The table lists the maximum atomic spin moment and gap between filled and empty levels of 13 point defects in crystals that contain lithium, calculated with mBJ in VASP. All calculations start from structures relaxed with PBEsol.

\begin{tabular}{lrrrr}
\hline
crystal & crystal structure & defect & max. spin moment of an atom (μB) & gap between filled and empty levels (eV) \\
\hline
LiMnO2 & Pmmn & Sn-doped, cell of 32 atoms & 3.820 & 0.00 \\
LiTaO3 & R3c & Zr-doped, cell of 40 atoms & 0.170 & 0.00 \\
LiAlO2 & R-3m & P-doped, −0.75\% biaxial strain in the (0001) plane, cell of 28 atoms & 0.408 & 0.00 \\
KLiTe & P4/nmm & 25\% Co, +1.5\% biaxial strain in the (001) plane & 1.932 & 0.00 \\
Li2ZrTeO6 & R3 & Zr-on-Te antisite, cell of 40 atoms & 0.529 & 0.00 \\
Li2TaNbO6 & R3 & Li vacancy (site 1 of 2), cell of 39 atoms & 0.188 & 0.00 \\
Li2Cr3TeO8 & R-3m & In-doped, cell of 28 atoms & 2.702 & 0.71 \\
SrLi4Se2I2 & P4/mmm & I vacancy (4-fold site), cell of 35 atoms & 0.023 & 1.40 \\
NaLiNb2O6 & R3 & 16.7\% N & 0.588 & 1.58 \\
LiHS & Pmc2\_1 & H vacancy (site 2 of 2), cell of 23 atoms & 0.480 & 2.06 \\
CsLi2Cl3 & Cmcm & Zn-doped, cell of 24 atoms & 0.344 & 2.94 \\
Li2ZnGeO4 & Pc & 12.5\% N & 0.588 & 3.47 \\
NaLiTa2O6 & R3 & Ta vacancy (site 1 of 2), cell of 39 atoms & 0.309 & 3.64 \\
\hline
\end{tabular}

For these crystals, the maximum atomic spin moment and the gap between filled and empty levels appear unrelated. A mean gap between filled and empty levels of 0.24 eV is found for the 3 crystals that contain tellurium, against 1.51 eV for the remaining ones.